Crystals that contain antimony, degree of spin polarisation near the Fermi level and net spin moment per atom from calculation

We report calculated degree of spin polarisation near the Fermi level and net spin moment per atom for 9 crystals that contain antimony. Calculations used PBE in VASP. Input structures were relaxed with PBEsol in a separate step.

| crystal | structure | degree of spin polarisation (%) | net moment per atom (μB) |
|---|---|---|---|
| FeSbTe2S2 | P-6m2 | 11.90 | 0.227 |
| Co3Ag3Sb2 | P4mm | 52.08 | 0.466 |
| LaCrSbO | P4/nmm | 31.71 | 0.635 |
| Fe3Ag3Sb2 | P4mm | 13.49 | 0.863 |
| VMnSbAs | P3m1 | 10.26 | 0.916 |
| MnNi2Sb | Heusler | 9.58 | 0.963 |
| CrNiSb | half-Heusler | 90.96 | 1.003 |
| MnNiSb | half-Heusler | 94.33 | 1.335 |
| Mn2Sb | P4/nmm | 7.90 | 1.629 |

Within this table, degree of spin polarisation near the Fermi level does not follow net spin moment per atom in any evident way. Crystals that contain nickel (3 in total) show a mean degree of spin polarisation near the Fermi level of 64.96 %, compared with 21.22 % for the others. The degree of spin polarisation near the Fermi level ranges from 7.90 % for Mn2Sb to 94.33 % for MnNiSb.